Point defects in crystals that contain gallium, calculated change in volume per atom and distance to the site's neighbours

Below are change in volume per atom and distance to the site's neighbours of 13 point defects in crystals that contain gallium. All values were calculated with PBEsol in SIESTA.

\begin{tabular}{lrrrr}
\hline
crystal & crystal structure & defect & change in volume (\%) & mean distance to neighbours (Å) \\
\hline
GaIn5N6 & P3m1 & 16.7\% O & 1.80 & 2.220 \\
Ga2PN & P3m1 & 25\% S, −4.5\% biaxial strain in the (0001) plane & 0.85 & 2.348 \\
AgGaS2 & I-42d & 12.5\% Pt & -1.07 & 2.373 \\
Ga3InP4 & P-43m & 12.5\% Si & 0.96 & 2.429 \\
Ga4SbAsP2 & P3m1 & 25\% Hg & 4.10 & 2.548 \\
GaFe3 & Fm-3m & 25\% Sn & 4.15 & 2.574 \\
GaIn2As2P & P3m1 & Hg-doped, cell of 24 atoms & 1.00 & 2.595 \\
GaSb & Cmc2\_1 & 6.25\% Sn, −1\% biaxial strain in the (10-10) plane & -0.08 & 2.603 \\
Ga4InAs3P2 & R3m & 16.7\% Bi & 3.68 & 2.708 \\
Ga3Pt2 & P-3m1 & 11.1\% Cd & 1.85 & 2.729 \\
KGa2In2 & I4/mmm & 25\% Al & 0.92 & 2.797 \\
GaIn2Sb3 & Pm & Te-doped, cell of 24 atoms & 1.42 & 2.906 \\
Al2GaInSb4 & P3m1 & Pb-doped, cell of 32 atoms & 1.16 & 2.921 \\
\hline
\end{tabular}

Here the change in volume per atom says little about the distance to the site's neighbours.